### Crystals of two elements, minimum direct gaps from calculation

Calculations with HSE06@PBE in GPAW give the minimum direct gaps of the 11 crystals of two elements shown in the table. Structures had previously been relaxed with PBE. Mean atomic masses derive from the formulas, not from the calculations.

```
crystal    structure  minimum direct gap (eV)  mean atomic mass (u)
SrF2          Pmc2_1                    8.439                  41.9
HfO2        P4_2/nmc                    6.481                  70.2
HfO2        P4_2/mnm                    5.675                  70.2
KO             P-62m                    4.015                  27.5
SnO2              C2                    3.854                  50.2
ZnS      zinc blende                    3.147                  48.7
Li3As          Fm-3m                    3.104                  23.9
MgTe          P6_422                    2.397                  76.0
ZnO           P6_422                    2.365                  40.7
HfS2            Pa-3                    1.730                  80.9
Si4Ge             Cm                    1.511                  37.0
```

SrF2 has the largest minimum direct gap in the table, at 8.439 eV, and Si4Ge the smallest, at 1.511 eV. Across the table, mean atomic mass does not follow minimum direct gap in any evident way. The minimum direct gap of MgTe (2.397 eV) is close to that of ZnO (2.365 eV), while the mean atomic mass is 76.0 u and 40.7 u respectively.